### Results for crystals that contain silver (formation energy, elastic constant C33, elastic constant C11 and Young's modulus)

For this table I ran UPET with PET-MAD-S 1.6 on 7 crystals that contain silver and took their formation energy, elastic constant C33, elastic constant C11 and Young's modulus from the output.

```
crystal,structure,formation energy (eV/atom),C33 (GPa),C11 (GPa),Young's modulus (GPa)
BaAgBi,P6_3/mmc,-0.8135,52,84,60.51
BeAg2SnS4,I-4,-0.5778,71,82,53.28
InCuAg2,I-4m2,0.0392,105,95,49.97
TlAgS2,I-42d,-0.2567,61,61,35.03
Ag2HgSnSe4,I-42m,-0.2883,54,54,28.50
Rb2AgBiCl6,P4/mmm,-1.4903,32,63,22.39
Ag4SbAs,P4mm,0.1462,116,86,21.55
```

I get the highest formation energy for Ag4SbAs (0.1462 eV/atom) and the lowest formation energy for Rb2AgBiCl6 (-1.4903 eV/atom). As far as I can see, formation energy and elastic constant C33 tend to rise together here. One case that goes against this is TlAgS2 and BeAg2SnS4: TlAgS2 has the higher formation energy of the two (-0.2567 eV/atom against -0.5778 eV/atom), yet its elastic constant C33 of 61 GPa is lower than the 71 GPa of BeAg2SnS4.